**Crystals of space group P3m1: elastic constant C13, maximum zone-centre phonon frequency without LO shift and elastic constant C33**

The table below lists the elastic constant C13, maximum zone-centre phonon frequency without LO shift and elastic constant C33 of 10 crystals of space group P3m1, calculated with MACE-MPA-0 in MACE 0.3.16.

| crystal | C13 (GPa) | max. phonon at Γ, no LO shift (cm⁻¹) | C33 (GPa) |
|---|---|---|---|
| ZrHfTiSe6 | 34 | 222 | 124.7 |
| Al6AsP5 | 55 | 445 | 174.8 |
| Ga3AsP2 | 43 | 359 | 146.2 |
| AlIn5PN5 | 80 | 685 | 201.2 |
| AlInBN3 | 95 | 1082 | 387.3 |
| HfTa2NbCo6Ge2 | 124 | 319 | 326.5 |
| InNi2AuSb | 64 | 201 | 191.1 |
| Mn3CdSe4 | 30 | 201 | 57.3 |
| Ge7C | 35 | 474 | 138.7 |
| Si3C13 | 57 | 1179 | 405.8 |

- The 3 crystals that contain aluminium have a mean maximum zone-centre phonon frequency without LO shift of 737 cm⁻¹, while the remaining ones average 422 cm⁻¹.
- The table suggests that the elastic constant C33 generally follows the maximum zone-centre phonon frequency without LO shift: crystals whose maximum zone-centre phonon frequency without LO shift is higher mostly have an elastic constant C33 that is higher too.
- The tendency does not hold for Ge7C and HfTa2NbCo6Ge2. With a higher maximum zone-centre phonon frequency without LO shift (474 cm⁻¹ against 319 cm⁻¹), Ge7C still has a lower elastic constant C33 (138.7 GPa against 326.5 GPa).